Crystals of space group C2/m compared by shear modulus and formation energy

This table holds 14 crystals of space group C2/m. Each row gives the shear modulus and formation energy, calculated with PBE+D3(BJ) in GPAW 26.7.0.

| crystal | shear modulus (GPa) | formation energy (eV/atom) |
|---|---|---|
| GeSeS | 22.1 | -0.2611 |
| InTe | 17.4 | -0.2734 |
| InSe | 18.6 | -0.4855 |
| PtSnS4 | 27.2 | -0.5195 |
| InS | 20.4 | -0.6215 |
| ZrHfSn2Se4S4 | 19.6 | -0.9103 |
| NbBiBr8 | 6.8 | -0.9719 |
| BiBr3 | 5.3 | -0.9808 |
| ZnCdCl4 | 11.5 | -1.1949 |
| MgZnBr4 | 11.3 | -1.3831 |
| CaCdI4 | 8.0 | -1.4122 |
| MgCdCl4 | 11.5 | -1.6047 |
| CaCdBr4 | 8.5 | -1.6808 |
| CaCdCl4 | 10.0 | -1.8701 |

Crystals with a higher formation energy mostly have a higher shear modulus as well. An exception is NbBiBr8 against MgCdCl4. Its formation energy is higher (-0.9719 eV/atom against -1.6047 eV/atom), yet its shear modulus is lower (6.8 GPa against 11.5 GPa). BiBr3 and CaCdCl4 also break the trend. BiBr3 has the higher formation energy, -0.9808 eV/atom against -1.8701 eV/atom. Yet its shear modulus is lower than that of CaCdCl4, 5.3 GPa against 10.0 GPa. The shear modulus ranges from 5.3 GPa for BiBr3 to 27.2 GPa for PtSnS4. Follow one element down its group: CaCdCl4 10.0 GPa, CaCdBr4 8.5 GPa, CaCdI4 8.0 GPa. The shear modulus falls at each step.